For 10 crystals of four elements I calculated the effective hole mass, effective electron mass and minimum direct gap with PBE, using CP2K 2026.2, and collected the results in the table below.

| crystal | structure | hole mass (mₑ) | electron mass (mₑ) | minimum direct gap (eV) |
|---|---|---|---|---|
| GePb4Te2Se3 | Cm | 0.17 | 0.2 | 0.4 |
| YGa2BN4 | Pm | 1.26 | 0.2 | 1.9 |
| MgPb2SeS2 | I4/mmm | 0.42 | 0.2 | 1.2 |
| Ca2MgZn2O5 | R3m | 0.96 | 0.3 | 1.5 |
| Ba3HfTi2O9 | P4mm | 1.19 | 0.7 | 2.1 |
| CaHf2PbO6 | Amm2 | 0.59 | 0.7 | 3.3 |
| ZrTiSn2O8 | I-4 | 2.69 | 0.7 | 2.2 |
| Sr2PdTeO6 | I4/m | 1.36 | 1.2 | 0.9 |
| Zr2SiGeO8 | I-4 | 1.56 | 1.6 | 4.1 |
| Zr2HfSiO8 | I-4 | 2.17 | 2.9 | 4.1 |

Minimum direct gap and effective electron mass broadly move in the same direction in this set: a larger minimum direct gap tends to come with a larger effective electron mass. Compare YGa2BN4 with Sr2PdTeO6. Although YGa2BN4 has the larger minimum direct gap, 1.9 eV against 0.9 eV, its effective electron mass of 0.2 mₑ is smaller than that of Sr2PdTeO6, 1.2 mₑ. Among the 3 crystals that contain zirconium, the mean minimum direct gap is 3.5 eV. The remaining crystals give 1.6 eV.